Point defects in crystals that contain tungsten: defect formation energy, outward shift of the neighbours and maximum gap near the Fermi level

Here are the defect formation energy, outward shift of the neighbours and maximum gap near the Fermi level for 14 point defects in crystals that contain tungsten. All values were calculated with rVV10, using the unnamed code.

| crystal | crystal structure | defect | defect formation energy (eV) | mean outward shift of neighbours (Å) | max. gap near the Fermi level (eV) |
|---|---|---|---|---|---|
| W4Te7Se | Pm | Se-on-Te antisite (site 2 of 7), cell of 24 atoms | −0.7 | −0.04 | 0.69 |
| WMoSe2S2 | Pm | S-on-Se antisite (site 4 of 4), cell of 24 atoms | −0.6 | −0.02 | 0.74 |
| W2Mo2Se5S3 | P3m1 | Mo-on-W antisite (site 1 of 2), cell of 36 atoms | −0.3 | 0.00 | 0.61 |
| WMo3S8 | P-6m2 | W-on-Mo antisite (site 1 of 2), cell of 48 atoms | 0.2 | 0.00 | 0.82 |
| WMo3Te4Se4 | Imm2 | W-on-Mo antisite (next to 3 Se and 3 Te), cell of 24 atoms | 0.5 | 0.00 | 0.71 |
| WMo3Te8 | P-6m2 | Te vacancy (site 2 of 4), cell of 35 atoms | 2.1 | 0.48 | 0.37 |
| W4Se7S | Pm | Se vacancy (site 3 of 7), cell of 23 atoms | 2.8 | −0.08 | 0.38 |
| WMoSe3S | Pmn2_1 | Se vacancy (site 3 of 3), cell of 23 atoms | 2.8 | −0.06 | 0.31 |
| W4Te3Se5 | Cm | Se vacancy (site 3 of 5), cell of 23 atoms | 3.0 | −0.11 | 0.40 |
| W3MoTeSe7 | Cm | Se vacancy (site 3 of 7), cell of 23 atoms | 3.1 | −0.09 | 0.50 |
| WTeSe | P6_3mc | Se vacancy, cell of 23 atoms | 3.2 | −0.13 | 0.47 |
| WMoTe2Se2 | P-6m2 | Se-on-W antisite, cell of 24 atoms | 3.6 | 0.12 | 0.21 |
| W4MoS10 | Cm | Mo-on-S antisite (site 2 of 10), cell of 30 atoms | 5.0 | 0.00 | 0.31 |
| W2MoS6 | Cm | W-on-S antisite (site 2 of 6), cell of 36 atoms | 6.0 | −0.01 | 0.24 |

The lowest defect formation energy belongs to the Se-on-Te antisite in W4Te7Se, at −0.7 eV. The highest belongs to the W-on-S antisite in W2MoS6, at 6.0 eV. Crystals with a higher defect formation energy mostly have a smaller maximum gap near the Fermi level. The Se vacancy in W3MoTeSe7 and the Te vacancy in WMo3Te8 go against this. The defect formation energy of the Se vacancy in W3MoTeSe7 is higher (3.1 eV against 2.1 eV), but its maximum gap near the Fermi level is larger than that of the Te vacancy in WMo3Te8 (0.50 eV against 0.37 eV). These are neutral defects, and the energies count atoms as exchanged with the pure elements.